### Volume per atom and density computed for crystals of space group P4/mmm

What follows are calculated volume per atom and density for 14 crystals of space group P4/mmm. I did the calculations in GPAW at the PBEsol+D3(BJ) level. The column with the mean atomic mass is taken from the formula, not from the calculations.

```
crystal,volume per atom (Å³),mean atomic mass (u),density (g/cm³)
Cs2BrCl,33.952,95,4.661
Sr2TeS,30.407,84,4.572
CdSnTe2,27.456,122,7.353
GaInTe2,25.711,110,7.100
CdSnSe2,23.180,97,6.968
GaInSe2,21.547,86,6.598
SeS,18.485,56,4.987
InHF2,16.082,38,3.971
SrAgO2,14.120,57,6.688
CaCdO2,12.859,46,5.956
SrLiO2,12.789,32,4.108
SrCuO2,12.702,46,5.986
GaInN2,10.931,53,8.072
MgZnO2,9.335,30,5.411
```

- I get the largest volume per atom for Cs2BrCl (33.952 Å³) and the smallest volume per atom for MgZnO2 (9.335 Å³).
- As far as I can see, volume per atom and mean atomic mass tend to rise together here.
- One case that goes against this is Sr2TeS and CdSnSe2: Sr2TeS has the larger volume per atom of the two (30.407 Å³ against 23.180 Å³), yet its mean atomic mass of 84 u is lower than the 97 u of CdSnSe2.
- InHF2 and GaInN2 likewise do not fit. Although the volume per atom of InHF2 is larger (16.082 Å³ versus 10.931 Å³), InHF2 has a mean atomic mass of 38 u, which is lower than the 53 u I got for GaInN2.
- The 3 crystals that contain tellurium have a mean volume per atom of 27.858 Å³. For the others it is 16.907 Å³.